**Point defects in crystals that contain iridium: defect formation energy and maximum shift of a host atom**

This file covers 12 point defects in crystals that contain iridium. Their defect formation energy and maximum shift of a host atom are results of calculations with MACE-MPA-0 in MACE 0.3.16, not measured values.

| crystal | crystal structure | defect | defect formation energy (eV) | max. shift of a host atom (Å) |
|---|---|---|---|---|
| Pt6RhIr | P-6m2 | O interstitial, cell of 25 atoms | 1.122 | 0.30 |
| Al3Rh2Ir | Cmmm | C interstitial, cell of 25 atoms | 4.060 | 0.36 |
| Ir3RuO8 | Cmmm | O vacancy (site 2 of 3), cell of 23 atoms | 3.791 | 0.20 |
| TiAlIr2 | P4/mmm | O interstitial, cell of 33 atoms | -0.081 | 0.36 |
| Co2Ir | CdI2 type | Co-on-Ir antisite, cell of 27 atoms | -0.289 | 0.04 |
| KIr4O8 | I4/m | B interstitial, cell of 27 atoms | 0.036 | 1.50 |
| Ir5Ru3 | Amm2 | Ru vacancy (site 1 of 3), cell of 31 atoms | 1.820 | 0.03 |
| Ir3SnO8 | P2/m | H interstitial, cell of 25 atoms | -0.242 | 0.27 |
| ThIrSi3 | I4mm | H interstitial, −2% biaxial strain in the (001) plane, cell of 26 atoms | 0.737 | 0.11 |
| Al4CuIrRu2 | Pmmm | Al-on-Ir antisite, cell of 32 atoms | 1.819 | 0.10 |
| Ir2Pb2O7 | Fd-3m | Ir interstitial, cell of 45 atoms | 4.015 | 0.90 |
| Ba2IrO4 | I4/mmm | O interstitial, cell of 36 atoms | 0.380 | 0.37 |

Within the present data, the defect formation energy gives little indication of the maximum shift of a host atom. The maximum shift of a host atom ranges from 0.03 Å for the Ru vacancy in Ir5Ru3 to 1.50 Å for the B interstitial in KIr4O8. Each defect is neutral. The reference for its energy is the exchange of atoms with the pure elements.